The table below lists the shear modulus, lattice parameter a, density and longitudinal speed of sound of 6 crystals of space group Pmc2_1 that contain oxygen, all calculated with PET-OMat-S in UPET.

```
crystal	shear modulus (GPa)	a (Å)	density (g/cm³)	longitudinal speed of sound (km/s)
TaSbO5	71.18	3.8690	6.42	6.549
HfWO5	30.06	3.6285	5.90	3.820
LiMnSnO4	49.26	3.0526	4.96	5.779
TiWO5	11.37	3.4508	4.40	2.832
HfVO4	24.00	3.8636	4.36	5.012
TiVO4	25.64	3.7354	2.68	6.069
```

The longitudinal speed of sound spans from 2.832 km/s for TiWO5 up to 6.549 km/s for TaSbO5. On the whole, shear modulus and longitudinal speed of sound rise together here: a higher shear modulus usually comes with a higher longitudinal speed of sound. The trend does not hold for HfWO5 and HfVO4. HfWO5 has a higher shear modulus than HfVO4 (30.06 GPa and 24.00 GPa). Its longitudinal speed of sound of 3.820 km/s is still lower than the 5.012 km/s of HfVO4.